Calculated density of states near the Fermi level, elastic constant C11 and elastic constant C13 of crystals that contain cobalt

The table below lists the calculated density of states near the Fermi level, elastic constant C11 and elastic constant C13 of 8 crystals that contain cobalt, obtained with PBEsol in GPAW.

```
crystal	structure	DOS within 0.2 eV of the Fermi level (states/eV per atom)	C11 (GPa)	C13 (GPa)
Al4CoRh2Ru	P4mm	0.305	358.44	141
Al2CoAg	P4/mmm	0.340	236.36	117
TiAl5Co	P4/mmm	0.400	241.15	67
Al3Co	P4/mmm	0.454	226.49	68
AlCo2W	P4/mmm	0.459	462.08	174
GaFe2Co3	P4/mmm	0.497	281.26	168
NbAlCoRu	P4mm	0.716	285.82	159
Co2IN	P-4m2	1.159	151.82	80
```

Reading down the column, AlCo2W has the highest elastic constant C11, 462.08 GPa, and Co2IN the lowest, 151.82 GPa. Next, set elastic constant C13 against elastic constant C11. On the whole, the crystals with a higher elastic constant C13 are those with a higher elastic constant C11. GaFe2Co3 runs against this trend. Its elastic constant C13 is higher than that of Al4CoRh2Ru (168 GPa against 141 GPa), yet its elastic constant C11 is lower (281.26 GPa against 358.44 GPa).